Lattice parameter b, lattice parameter c and effective electron mass across crystals of space group Pnc2, as calculated

Using PBE as implemented in VASP 6.6.1, we computed the lattice parameter b, lattice parameter c and effective electron mass of 9 crystals of space group Pnc2, and the table shows them side by side.

```
crystal  b (Å)   c (Å)  electron mass (mₑ)
TiSiO4    4.41  5.2238               2.309
SiGeO4    4.25  5.2421               0.305
TiGeO4    4.52  5.4473               1.375
HfGeO4    4.80  5.4788               0.505
GeSnO4    4.62  5.6304               0.163
SnSiO4    4.56  5.6638               0.260
HfTiO4    4.77  5.7180               1.969
TiSnO4    4.70  5.7547               1.106
ZrSnO4    4.94  5.7734               0.549
```

- Across the table, effective electron masses run from 0.163 mₑ for GeSnO4 to 2.309 mₑ for TiSiO4.
- In this table, lattice parameter c and effective electron mass show no clear relation.
- The 4 crystals that contain titanium have a mean effective electron mass of 1.690 mₑ, against 0.356 mₑ for the rest.
- Down a group, the effective electron mass declines at each step in this series: TiSiO4 2.309 mₑ, TiGeO4 1.375 mₑ, TiSnO4 1.106 mₑ.
- The lattice parameter c of TiSiO4 is 5.2238 Å, almost that of SiGeO4, 5.2421 Å. Their effective electron masses, 2.309 mₑ and 0.305 mₑ, are clearly apart.